### Band gap and volume per atom for crystals of space group I-4m2

This table collects calculated band gap and volume per atom for 8 crystals of space group I-4m2, obtained with PBE as implemented in the unnamed code. The column of mean atomic mass derives from the chemical formula rather than from the calculations.

| crystal | band gap (eV) | volume per atom (Å³) | mean atomic mass (u) |
|---|---|---|---|
| KGe3 | 0.0 | 26.64 | 64.25 |
| Cd2Hg3Se5 | 0.0 | 30.29 | 122.14 |
| Cd3TeSe2 | 0.4 | 31.81 | 103.80 |
| GaIn2P3 | 0.6 | 24.51 | 65.38 |
| AlGa2As3 | 0.6 | 23.64 | 65.20 |
| Ga2InP3 | 1.0 | 22.63 | 57.86 |
| AlGa2P3 | 1.7 | 20.88 | 43.23 |
| AlGa2N3 | 2.2 | 11.39 | 34.74 |

The band gap falls steadily along AlGa2N3 2.2 eV, AlGa2P3 1.7 eV, AlGa2As3 0.6 eV, where a single element is replaced by the next one down its group. On the whole, the volume per atom runs against the band gap, with a larger band gap usually accompanied by a smaller volume per atom. This does not hold for Cd3TeSe2 and KGe3. The band gap of Cd3TeSe2 is larger (0.4 eV against 0.0 eV), while its volume per atom is larger (31.81 Å³ against 26.64 Å³).